### Calculated elastic constant C44 and transverse speed of sound of crystals that contain scandium

Calculations with LDA in the unnamed plane-wave code supply the elastic constant C44 and transverse speed of sound of the 12 crystals that contain scandium shown below. It should be understood that the mean atomic mass follows from the formula and is not a calculated result.

```
crystal     structure  C44 (GPa)  mean atomic mass (u)  transverse speed of sound (km/s)
ScRh        CsCl type      61.50                 73.93                               2.7
ScAlGa2Se6         R3      23.10                 68.52                               2.2
Sc3In2N5         R-3m     101.15                 43.45                               4.5
ScAlGa2S6          R3      31.87                 40.37                               3.1
YScO3             R-3      75.35                 36.37                               3.9
ScGaO3            R-3      90.97                 32.54                               4.1
ScAlGa2O6          R3      97.00                 30.74                               4.4
ScTiN2         P4/mmm     193.40                 30.21                               6.3
YSc2AlO6           R3      87.23                 30.18                               4.3
ScN         rock salt     175.66                 29.48                               6.3
ScAlO3            R-3     114.07                 23.99                               5.1
ScPO4             I-4      22.28                 23.32                               3.0
```

The values of elastic constant C44 lie between 22.28 GPa, found for ScPO4, and 193.40 GPa, found for ScTiN2. Taken as a whole, the table shows a higher transverse speed of sound for crystals whose elastic constant C44 is higher. An exception is found in ScRh and ScAlGa2S6. The elastic constant C44 of ScRh is higher (61.50 GPa against 31.87 GPa), but its transverse speed of sound, at 2.7 km/s, is lower than that of ScAlGa2S6, at 3.1 km/s. Of the crystals listed, 3 contain nitrogen. Their mean elastic constant C44 is 156.74 GPa, compared with 67.04 GPa for the others.